## Computed minimum direct gaps for crystals that contain cadmium

With PBE0 in VASP, the minimum direct gaps were calculated for 10 crystals that contain cadmium. The table collects the results. All structures were first relaxed with PBE, and these relaxed structures were used here. The column for mean atomic mass comes straight from the formula of each crystal, not from the calculations.

<table>
<tr><th>crystal</th><th>structure</th><th>mean atomic mass (u)</th><th>minimum direct gap (eV)</th></tr>
<tr><td>TiCdSi2O7</td><td>C2</td><td>30</td><td>5.29</td></tr>
<tr><td>MgTi2CdO6</td><td>R3</td><td>33</td><td>5.68</td></tr>
<tr><td>CdSnF6</td><td>R-3</td><td>43</td><td>6.73</td></tr>
<tr><td>CdSi2PbO7</td><td>C2</td><td>44</td><td>3.53</td></tr>
<tr><td>CdF2</td><td>fluorite</td><td>50</td><td>6.35</td></tr>
<tr><td>CdO</td><td>zinc blende</td><td>64</td><td>1.64</td></tr>
<tr><td>Mg2Cd2TeSe3</td><td>P3m1</td><td>80</td><td>2.50</td></tr>
<tr><td>CdSe</td><td>wurtzite</td><td>96</td><td>2.09</td></tr>
<tr><td>Al2CdTe4</td><td>I-4</td><td>97</td><td>3.04</td></tr>
<tr><td>In2CdTe4</td><td>I-4</td><td>122</td><td>2.15</td></tr>
</table>

The largest minimum direct gap in the table belongs to CdSnF6, at 6.73 eV, and the smallest to CdO, at 1.64 eV. As a tendency, minimum direct gap drops as mean atomic mass grows. Entries with a higher mean atomic mass generally show a smaller minimum direct gap.

One exception is Al2CdTe4: its mean atomic mass is higher than that of CdO (97 u against 64 u), yet its minimum direct gap is larger, at 3.04 eV against 1.64 eV. Of the entries, 3 contain tellurium. Their mean minimum direct gap is 2.56 eV, while the remaining crystals average 4.47 eV.